Calculated work function and density of states near the Fermi level across sheets that contain selenium

For 8 sheets that contain selenium, the table gives the work function and density of states near the Fermi level that GPAW 26.7.0 yields at the MS2 level. The crystal structures stem from an earlier PBE+D3(BJ) relaxation.

| crystal | form | work function (eV) | DOS within 0.2 eV of the Fermi level (states/eV per atom) |
|---|---|---|---|
| NbSe2 | 4 layers | 5.70 | 0.85 |
| TaSe2 | turned 180°, Se over Ta | 5.55 | 0.79 |
| Hf3TaSe5S3 | 2 layers | 5.23 | 0.28 |
| TiSe2 | single layer | 5.36 | 0.26 |
| HfTeSe | 2 layers | 4.96 | 0.20 |
| VSn2Se4S2 | single layer | 5.78 | 0.19 |
| TiSeS | 3 layers | 5.48 | 0.18 |
| TiSnSe2S2 | 2 layers | 5.99 | 0.18 |

The table places TiSnSe2S2 at the top in work function, with 5.99 eV, and HfTeSe at the bottom, with 4.96 eV. The density of states near the Fermi level does not follow the work function in any clear way here.